Formation energy, shear modulus and bulk modulus for a set of crystals of space group C2/m

The table lists the formation energy, shear modulus and bulk modulus of 13 crystals of space group C2/m. All values were calculated with PET-MAD-S 1.6 in UPET.

```
crystal     formation energy (eV/atom)  shear modulus (GPa)  bulk modulus (GPa)
HfNb3N4                        -1.2504               187.18               274.1
TaNb5N6                        -1.1692               113.03               259.0
Ta2Nb4N3                       -1.0567                94.13               224.0
Zr5NbN6                        -1.8331               115.20               216.9
YSc6InN8                       -1.8774               141.14               181.6
TiVSi4                         -0.4308                99.03               144.3
V2SeS                          -0.8373                84.07               130.5
La5AsN4                        -1.5817                51.43                85.0
MgPtSe2                        -0.8048                26.88                68.6
Ge3C                            0.5837                22.97                67.7
Ge4Te3Se                       -0.0346                37.24                51.9
HfTiMo2S8                      -1.1339                36.39                51.7
Sn6Te3Se2S                     -0.3359                22.86                43.3
```

- The highest shear modulus in the table is that of HfNb3N4, 187.18 GPa. The lowest is that of Sn6Te3Se2S, 22.86 GPa.
- Where the shear modulus is higher, the bulk modulus is usually higher too.
- An exception is YSc6InN8. Its shear modulus is higher than that of TaNb5N6 (141.14 GPa against 113.03 GPa), but its bulk modulus is lower: 181.6 GPa against 259.0 GPa.
- Ge4Te3Se and MgPtSe2 are also an exception. Ge4Te3Se has the higher shear modulus (37.24 GPa against 26.88 GPa), yet its bulk modulus is lower (51.9 GPa against 68.6 GPa).